## Crystals that contain indium: minimum direct gaps

For 15 crystals that contain indium the calculated minimum direct gaps are given below. The calculations used LDA and were run in ABINIT 10.8.3. Structural relaxation was done beforehand with PBEsol. The mean atomic mass column comes from the formulas, not from the calculations.

```
crystal             minimum direct gap (eV)  mean atomic mass (u)
Al7InN8 (Cmmm)                        3.700                  26.0
ScIn3N4 (Pm-3m)                       0.745                  55.7
Al2GaInN4 (P3m1)                      1.241                  36.8
InF3 (R-3c)                           4.027                  43.0
Sc3InN4 (Pmmn)                        1.434                  38.2
ScInO3 (R32)                          3.059                  41.6
Al2Ga2InP5 (I-4m2)                    1.213                  46.3
In2O3 (R-3c)                          1.147                  55.5
GaIn2AsP2 (I-4m2)                     0.245                  72.7
GaInO3 (R32)                          1.811                  46.5
ScInO3 (R3c)                          2.801                  41.6
Ga3InN4 (Pmn2_1)                      1.087                  47.5
AlInAs2 (P-4m2)                       0.496                  72.9
VInO4 (P-42_1m)                       1.068                  38.3
YIn2N3 (Immm)                         0.640                  60.1
```

In most pairs of crystals, the one with the larger minimum direct gap has the lower mean atomic mass. The tendency does not hold for InF3 and Al2GaInN4. Although InF3 has the larger minimum direct gap, 4.027 eV compared with 1.241 eV, its mean atomic mass of 43.0 u is higher than the 36.8 u of Al2GaInN4. Of all entries, InF3 shows the largest minimum direct gap (4.027 eV) and GaIn2AsP2 the smallest (0.245 eV).